Calculated lattice parameter a and density of crystals of space group P4_132

Below are 6 crystals of space group P4_132 with their lattice parameter a and density. I computed every value in MACE 0.3.16 at the MACE-MPA-0 level.

<table>
<tr><th>crystal</th><th>a (Å)</th><th>density (g/cm³)</th></tr>
<tr><td>CaSi2</td><td>6.35</td><td>2.495</td></tr>
<tr><td>SrSi2</td><td>6.54</td><td>3.420</td></tr>
<tr><td>BaSi2</td><td>6.73</td><td>4.226</td></tr>
<tr><td>LaSi2</td><td>6.44</td><td>4.848</td></tr>
<tr><td>V3Al2N</td><td>6.65</td><td>4.993</td></tr>
<tr><td>Mg3Ru2</td><td>6.96</td><td>5.411</td></tr>
</table>

I see a tendency for crystals with a higher density to have a larger lattice parameter a too, with some exceptions. Compare LaSi2 with SrSi2. With 4.848 g/cm³ against 3.420 g/cm³, LaSi2 has a higher density, yet its lattice parameter a of 6.44 Å is smaller than the 6.54 Å of SrSi2. Along CaSi2 6.35 Å, SrSi2 6.54 Å, BaSi2 6.73 Å, only one element changes, down a group, and each step raises the lattice parameter a.